# Mean nearest-neighbour distance, band gap and effective hole mass of crystals that contain lutetium

For 15 crystals that contain lutetium, the mean nearest-neighbour distance, band gap and effective hole mass were computed at the PBEsol level in VASP 6.6.1 and are listed here.

```
crystal,structure,mean nearest-neighbour distance (Å),band gap (eV),hole mass (mₑ)
LuScNb2O8,P2,1.95,3.55,2.309
LuTaO4,P2/c,1.97,3.98,1.901
Lu2TaNbO8,P2,1.97,3.53,1.724
LaLuAl2O6,Pm,1.94,2.14,1.649
LuY2ScO6,P-6m2,2.13,3.03,1.035
LuYSc2O6,P3m1,2.14,3.63,0.836
KCaLuH6,P-6m2,2.23,1.83,0.779
LuAlGa2Se6,R3,2.54,0.52,0.721
LuYSc2O6,P4/mmm,2.14,2.42,0.633
Lu2GaInO6,P-3m1,2.14,1.12,0.515
NaLuS2,R-3m,2.72,2.08,0.477
Lu2H2C,I-4m2,2.12,0.48,0.469
K2LuAgI6,Fm-3m,3.17,2.02,0.459
LaLuS3,C2/m,2.68,1.71,0.411
LaLuSe3,C2/m,2.77,0.59,0.324
```

The band gap ranged from 0.48 eV for Lu2H2C to 3.98 eV for LuTaO4. There was a general trend in the table for the band gap to be larger when the effective hole mass was larger.

LuAlGa2Se6 and K2LuAgI6 went against the tendency. The effective hole mass was larger for LuAlGa2Se6 (0.721 mₑ) than for K2LuAgI6 (0.459 mₑ), while the band gap of LuAlGa2Se6 (0.52 eV) was smaller than that of K2LuAgI6 (2.02 eV). NaLuS2 and Lu2H2C had nearly the same effective hole mass (0.477 mₑ and 0.469 mₑ) but clearly different band gaps (2.08 eV and 0.48 eV). Taking only the 8 crystals that contain oxygen gave a mean band gap of 2.92 eV. The other crystals averaged 1.32 eV. Band gaps calculated with PBEsol are usually smaller than measured ones.